**Computed band gaps for a set of crystals that contain hydrogen**

Calculations with G0W0@PBEsol in VASP 6.6.1 yielded the band gaps of 9 crystals that contain hydrogen, which are listed below. The structures entering these calculations had been optimized with PBE. The mean atomic mass is not a calculated quantity but follows directly from the chemical formula.

```json
[
  {"crystal": "HfWH2O6 (R-3)", "mean atomic mass (u)": 46, "band gap (eV)": 3.19},
  {"crystal": "Ba2NaLiPd2H6 (P-3m1)", "mean atomic mass (u)": 44, "band gap (eV)": 2.11},
  {"crystal": "SrH2 (fluorite)", "mean atomic mass (u)": 30, "band gap (eV)": 2.68},
  {"crystal": "Ca2HN (P-3m1)", "mean atomic mass (u)": 24, "band gap (eV)": 2.60},
  {"crystal": "NaH (rock salt)", "mean atomic mass (u)": 12, "band gap (eV)": 5.97},
  {"crystal": "CaMgH4 (P2_1/m)", "mean atomic mass (u)": 11, "band gap (eV)": 4.06},
  {"crystal": "MgH2 (Pbcn)", "mean atomic mass (u)": 9, "band gap (eV)": 5.52},
  {"crystal": "NaLiH2 (P4/mmm)", "mean atomic mass (u)": 8, "band gap (eV)": 5.64},
  {"crystal": "NaLi3H4 (Pm-3m)", "mean atomic mass (u)": 6, "band gap (eV)": 5.31}
]
```

The band gap is largest for NaH (5.97 eV) and smallest for Ba2NaLiPd2H6 (2.11 eV). As a rule, though not without exceptions, crystals whose mean atomic mass is higher have a smaller band gap. One departure from the trend involves NaH and NaLi3H4: NaH has the higher mean atomic mass of the two (12 u versus 6 u) but the larger band gap (5.97 eV versus 5.31 eV).